Electron affinity, ionisation energy and minimum direct gap for a set of films that contain aluminium

This table lists the electron affinity, ionisation energy and minimum direct gap of 8 films that contain aluminium. All values were calculated with WC in GPAW. Before these calculations, all structures had been relaxed with PBEsol.

| crystal | crystal structure | film | electron affinity (eV) | ionisation energy (eV) | minimum direct gap (eV) |
|---|---|---|---|---|---|
| AlGaO3(11-20) | R3c | 7.3 Å | 4.82 | 7.1 | 2.274 |
| Al2GaP3(100) | Imm2 | 7.7 Å | 4.40 | 5.7 | 1.550 |
| AlAs(10-10) | wurtzite | 6.9 Å | 3.89 | 5.4 | 1.659 |
| AlBN2(11-20) | P3m1 | 7.1 Å | 2.49 | 5.0 | 2.534 |
| AlSb(11-20) | wurtzite | 10.9 Å | 3.76 | 4.9 | 1.376 |
| AlIn2Sb3(100) | I-4m2 | 9.1 Å | 3.80 | 4.5 | 0.852 |
| ScAlInN3(010) | Imm2 | 6.7 Å | 2.94 | 4.5 | 1.514 |
| SrAl2Si2(11-20) | P-3m1 | 8.4 Å | 3.24 | 3.6 | 0.799 |

- The largest electron affinity here is that of AlGaO3(11-20), 4.82 eV, and the smallest is that of AlBN2(11-20), 2.49 eV.
- As a rule, the ionisation energy is higher where the electron affinity is larger. This is a tendency, not a strict law.
- AlIn2Sb3(100) and AlBN2(11-20) go against this tendency. AlIn2Sb3(100) has the larger electron affinity of the two (3.80 eV against 2.49 eV), yet its ionisation energy (4.5 eV) is lower than that of AlBN2(11-20) (5.0 eV).